Exercise: comparing mean nearest-neighbour distance and work function across films with (100) faces that contain platinum

The table below lists the mean nearest-neighbour distance and work function of 11 films with (100) faces that contain platinum, all calculated with r2SCAN in VASP.

```
crystal	crystal structure	film	mean nearest-neighbour distance (Å)	work function (eV)
NiPtSi2(100)	Pmn2_1	5.2 Å	2.285	4.76
Pt2SiGe(100)	Pmn2_1	5.4 Å	2.408	4.87
CuPt(100)	C2/m	6.6 Å	2.549	4.64
SrPtGe3(100)	I4mm	9.0 Å	2.642	4.04
PdPtSi(100)	I-4m2	8.1 Å	2.421	5.03
Cu2Pt(100)	I4/mmm	6.9 Å	2.477	4.55
PtIrSi2(100)	Pmn2_1	3.5 Å	2.368	4.78
Ti2PdPtSi2(100)	Pmn2_1	7.6 Å	2.453	4.56
Cu5Pt(100)	C2/m	20.9 Å	2.503	4.51
PtGe(100)	Pnma	11.5 Å	2.476	4.93
TiPtSi2(100)	Pmn2_1	6.0 Å	2.491	4.59
```

The work function ranges from 4.04 eV for SrPtGe3(100) up to 5.03 eV for PdPtSi(100). If we order the crystals by work function, the mean nearest-neighbour distance mostly falls along the list.

A case that runs against it is CuPt(100), whose work function of 4.64 eV exceeds the 4.55 eV of Cu2Pt(100), while its mean nearest-neighbour distance of 2.549 Å is larger than the value for Cu2Pt(100), 2.477 Å. Splitting the table helps: the 6 crystals that contain silicon average 4.76 eV in work function, while the others average 4.53 eV.